# Log entry: formation energy, minimum direct gap and mean nearest-neighbour distance of crystals that contain antimony

Table of formation energy, minimum direct gap and mean nearest-neighbour distance for 11 crystals that contain antimony. The calculations were done in VASP with r2SCAN+rVV10.

\begin{tabular}{lrrr}
\hline
crystal & formation energy (eV/atom) & minimum direct gap (eV) & mean nearest-neighbour distance (Å) \\
\hline
BiSbSe3 (R3m) & -0.3552 & 0.356 & 2.862 \\
Li2NbSbO6 (R-3) & -2.3431 & 3.728 & 1.961 \\
Ge2Sb4Te7Se (Pm) & -0.1165 & 0.301 & 2.946 \\
BiSbTe3 (R3m) & -0.2002 & 0.461 & 3.066 \\
GeBi2Sb2Te7 (P3m1) & -0.1708 & 0.571 & 3.032 \\
Al2SbAs (P3m1) & -0.3634 & 0.748 & 2.516 \\
GeSb4Te6S (P-3m1) & -0.1467 & 0.344 & 2.967 \\
Al2GaSbP2 (P3m1) & -0.4144 & 0.260 & 2.407 \\
ScGe2SbTe5 (P3m1) & -0.4368 & 0.414 & 2.923 \\
NbFeSb (half-Heusler) & -0.2740 & 1.419 & 2.560 \\
ScGeSbSe4 (R3m) & -0.8233 & 0.329 & 2.687 \\
\hline
\end{tabular}

On the whole, crystals with a larger mean nearest-neighbour distance also have a higher formation energy, though not every pair follows this. Not every pair follows it. For BiSbTe3 the mean nearest-neighbour distance is 3.066 Å and for Ge2Sb4Te7Se it is 2.946 Å, but the formation energy of BiSbTe3 (−0.2002 eV/atom) is lower than that of Ge2Sb4Te7Se (−0.1165 eV/atom). Of all crystals in the table, BiSbTe3 has the largest mean nearest-neighbour distance (3.066 Å) and Li2NbSbO6 the smallest mean nearest-neighbour distance (1.961 Å).